For 8 films that contain nickel, the work function and density of states near the Fermi level listed here were calculated with LDA, using VASP 6.6.1. All structures had first been relaxed with r2SCAN.

```
crystal          crystal structure    film  work function (eV)  DOS within 0.2 eV of the Fermi level (states/eV per atom)
LaNiSi2(001)                  Cmcm   8.2 Å                 4.0                                                      0.635
CoNiSiGe(010)               Pmc2_1   5.8 Å                 4.6                                                      0.492
KNi2Se2(100)                I4/mmm   3.9 Å                 4.6                                                      0.832
NiW(110)                    P4/mmm   5.6 Å                 4.7                                                      1.212
Ti2NiIrSi2(100)             Pmn2_1   5.6 Å                 4.8                                                      1.085
Ni2Cu3(001)                   C2/m   7.9 Å                 4.8                                                      1.157
Ni4Mo(100)                    I4/m  11.3 Å                 5.1                                                      0.966
NiSi(010)                     Pmmn   8.1 Å                 5.1                                                      0.312
```

Across the table, the density of states near the Fermi level is highest for NiW(110) (1.212 states/eV per atom) and lowest for NiSi(010) (0.312 states/eV per atom). No clear connection between the work function and the density of states near the Fermi level appears in these data. Averaged over the 4 crystals that contain silicon, the density of states near the Fermi level comes to 0.631 states/eV per atom, while the others average 1.042 states/eV per atom.